**Calculated maximum atomic spin moment and volume per atom of crystals that contain gadolinium**

This table covers 9 crystals that contain gadolinium. For each one it gives the maximum atomic spin moment and volume per atom. We calculated these with PBE+U, using VASP 6.6.1.

```
crystal,max. spin moment of an atom (μB),volume per atom (Å³)
GdAsO3 (P2_1/c),6.84,14.8
Gd3VPbO8 (Cmcm),6.84,15.1
KGdMo2O8 (P-1),6.84,15.1
GdCrB4 (Pbam),6.86,10.0
BaGdAgTe3 (Cmcm),6.88,33.3
Gd4Pt7Si2 (Pbam),6.90,18.9
GdRu4Sb12 (Im-3),6.93,24.3
GdFe4As2 (P4_2/mnm),6.97,14.7
GdMnCu4Pb (Pnma),6.97,16.9
```

For these crystals, the volume per atom does not follow the maximum atomic spin moment in any clear way. Taking only the 3 crystals that contain oxygen, the mean maximum atomic spin moment is 6.84 μB. Taking all the others, it is 6.92 μB.